The maximum shift of a host atom and density of states near the Fermi level of point defects in crystals that contain silicon

Calculations with LDA in the unnamed code give the maximum shift of a host atom and density of states near the Fermi level for each of the 10 point defects in crystals that contain silicon in the table.

| crystal | crystal structure | defect | max. shift of a host atom (Å) | DOS within 0.4 eV of the Fermi level (states/eV per atom) |
|---|---|---|---|---|
| WSi2 | I4/mmm | W vacancy, cell of 26 atoms | 0.043 | 0.16 |
| Si2Pb3C | I-4m2 | Si vacancy, cell of 29 atoms | 0.479 | 0.27 |
| YIr2Si2 | I4/mmm | N interstitial, cell of 26 atoms | 0.453 | 0.27 |
| In2SiS | R3m | S vacancy, cell of 27 atoms | 1.204 | 0.30 |
| SiSn | Cm | Sn vacancy (site 3 of 4), cell of 31 atoms | 0.607 | 0.20 |
| SiSn2C | R3m | Li interstitial, cell of 29 atoms | 0.160 | 0.27 |
| CoNi3Si8 | P4/mmm | Ni vacancy (site 1 of 2), cell of 47 atoms | 0.144 | 0.22 |
| Pd2Si | P-62m | Pd-on-Si antisite (site 2 of 2), cell of 27 atoms | 0.281 | 0.39 |
| CoPd2RuSi8 | P2/m | Si-on-Pd antisite (site 1 of 2), cell of 24 atoms | 0.056 | 0.32 |
| LaNiSi | I4_1md | Si vacancy, cell of 29 atoms | 0.253 | 0.81 |

The highest density of states near the Fermi level belongs to the Si vacancy in LaNiSi, at 0.81 states/eV per atom. The lowest density of states near the Fermi level belongs to the W vacancy in WSi2, at 0.16 states/eV per atom. In this table, the maximum shift of a host atom and the density of states near the Fermi level show no clear relation to each other.